For 13 crystals that contain sulfur, the minimum direct gap and mean nearest-neighbour distance were calculated with SCAN in VASP 6.6.1 and are given in the table.

| crystal | minimum direct gap (eV) | mean nearest-neighbour distance (Å) |
|---|---|---|
| PtS (P4_2/mmc) | 0.9 | 2.30 |
| Sr2CaS3 (P-3m1) | 3.4 | 2.94 |
| SnSO (P2_13) | 0.7 | 2.29 |
| ZnS (zinc blende) | 2.7 | 2.33 |
| Pb4Se3S (Pmmm) | 0.5 | 3.03 |
| PbS2 (I4/mcm) | 1.0 | 2.41 |
| RbBiS2 (R-3m) | 1.9 | 2.97 |
| Sr2SO5 (C2/m) | 3.5 | 1.78 |
| ZrGeSn2Se4S4 (C2) | 1.7 | 2.38 |
| Ba3SeS2 (P-6m2) | 2.6 | 3.22 |
| InS (Pnnm) | 2.1 | 2.52 |
| Sc2CdS4 (spinel) | 1.3 | 2.54 |
| ZnS (wurtzite) | 2.8 | 2.33 |

Sorting by the mean nearest-neighbour distance gives no clear order in the minimum direct gap.